# Results for films that contain palladium: density of states near the Fermi level, surface energy and work function

This table holds calculated density of states near the Fermi level, surface energy and work function for 14 films that contain palladium. The calculations used PBEsol and were run in Quantum ESPRESSO.

| crystal | crystal structure | film | DOS within 0.2 eV of the Fermi level (states/eV per atom) | surface energy (J/m²) | work function (eV) |
|---|---|---|---|---|---|
| Sr2AlPd2(100) | Fdd2 | 7.7 Å | 0.71 | 0.96 | 3.0 |
| PdTe(10-10) | NiAs type | 14.4 Å | 0.49 | 0.59 | 4.8 |
| Pd3Ir(010) | P2_1/m | 5.8 Å | 1.89 | 2.28 | 5.3 |
| NaPd3(100) | I4/mmm | 3.9 Å | 1.04 | 0.84 | 3.4 |
| AuPd3(111) | Cu3Au type | 4.5 Å | 1.64 | 1.57 | 5.4 |
| NiPdSiGe(110) | Pmm2 | 9.3 Å | 0.27 | 0.92 | 4.8 |
| LiInAgPd(110) | F-43m | 9.0 Å | 0.45 | 1.09 | 4.3 |
| AuPd(10-10) | R-3m | 5.7 Å | 0.99 | 1.62 | 5.3 |
| CoPdSiGe(001) | P2_1 | 4.7 Å | 0.78 | 1.27 | 4.7 |
| ZnAl4Pd(11-20) | R-3m | 8.3 Å | 0.44 | 1.30 | 4.5 |
| InPd2Sb(100) | Pmn2_1 | 5.9 Å | 0.56 | 1.15 | 4.6 |
| BaPd2As2(100) | I4/mmm | 8.9 Å | 0.39 | 0.77 | 3.7 |
| CoPdSi2(001) | P2_1 | 13.8 Å | 0.45 | 1.46 | 4.9 |
| Pd4SiGe(100) | C2/m | 6.6 Å | 0.35 | 1.12 | 4.4 |

- The highest surface energy is found for Pd3Ir(010), with 2.28 J/m². The lowest is found for PdTe(10-10), with 0.59 J/m².
- A larger work function tends to go with a higher surface energy. This is a tendency, not a strict rule.
- An exception: PdTe(10-10) has a larger work function than LiInAgPd(110) (4.8 eV against 4.3 eV), yet its surface energy of 0.59 J/m² is lower than the 1.09 J/m² of LiInAgPd(110).